Calculated mean nearest-neighbour distance and surface energy of films that contain nitrogen

This table contains mean nearest-neighbour distance and surface energy of 16 films that contain nitrogen. The values come from SevenNet-l3i5 calculations run in SevenNet.

```
crystal         crystal structure    film  mean nearest-neighbour distance (Å)  surface energy (J/m²)
ScAlN2(110)                P4/mmm  12.9 Å                               2.1037                   0.83
MgIn2N2(11-20)               R-3m  10.0 Å                               2.1715                   0.98
TaNO(001)                    C2/m   6.4 Å                               1.9439                   1.10
GaInN2(010)                    Cm   6.8 Å                               1.9609                   1.23
HfN(001)                rock salt   9.0 Å                               2.1891                   1.33
Hf4CN(100)                   Cmmm  11.4 Å                               2.2219                   1.49
GaN(11-20)               wurtzite   8.0 Å                               1.9150                   1.59
ZrTiN(010)                   Cmmm   3.8 Å                               2.1194                   1.75
AlGa2N3(100)                 Imm2   6.3 Å                               1.8677                   1.86
GaAlN2(11-20)                P3m1   9.4 Å                               1.8776                   1.92
TiSiN2(11-20)                R-3m   4.2 Å                               1.9423                   2.05
MoN(11-20)               P6_3/mmc   7.1 Å                               2.1147                   2.14
ZrHfN2(010)                  C2/m   4.8 Å                               2.1401                   2.18
AlN(110)              zinc blende   6.2 Å                               1.8355                   2.23
Hf2NbN3(001)                 Immm  19.0 Å                               2.2206                   2.25
TiTaCN(11-20)                 R3m   9.2 Å                               2.0872                   2.51
```

- Of all entries, Hf4CN(100) shows the largest mean nearest-neighbour distance (2.2219 Å) and AlN(110) the smallest (1.8355 Å).
- Within this set, mean nearest-neighbour distance does not follow surface energy in any clear way.
- AlN(110) and Hf2NbN3(001) are nearly matched in surface energy, at 2.23 J/m² and 2.25 J/m². Their mean nearest-neighbour distance values, 1.8355 Å and 2.2206 Å, are not.